This entry records calculated ionisation energy, electron affinity and minimum direct gap for 6 sheets that contain tellurium. All values were obtained with PBE as implemented in CP2K. The crystal structures were relaxed beforehand with rev-vdW-DF2.

| crystal | form | ionisation energy (eV) | electron affinity (eV) | minimum direct gap (eV) |
|---|---|---|---|---|
| CdMoTeO6 | single layer | 8.00 | 4.8 | 3.288 |
| WMoTe4 | single layer | 4.68 | 3.6 | 1.112 |
| MoTe2 | 3 layers | 4.67 | 3.8 | 1.066 |
| WTe2 | 2 layers | 3.94 | 2.9 | 1.060 |
| PbSb2Te4 | single layer | 4.27 | 3.5 | 0.957 |
| SnSb2Te4 | 2 layers | 4.67 | 4.3 | 0.373 |

Crystals with a larger minimum direct gap tend to have a higher ionisation energy as well. Comparing WTe2 with SnSb2Te4 gives a counterexample. The minimum direct gap is larger for WTe2 (1.060 eV against 0.373 eV), while the ionisation energy is lower (3.94 eV against 4.67 eV). CdMoTeO6 shows the largest minimum direct gap, 3.288 eV, whereas SnSb2Te4 shows the smallest, 0.373 eV.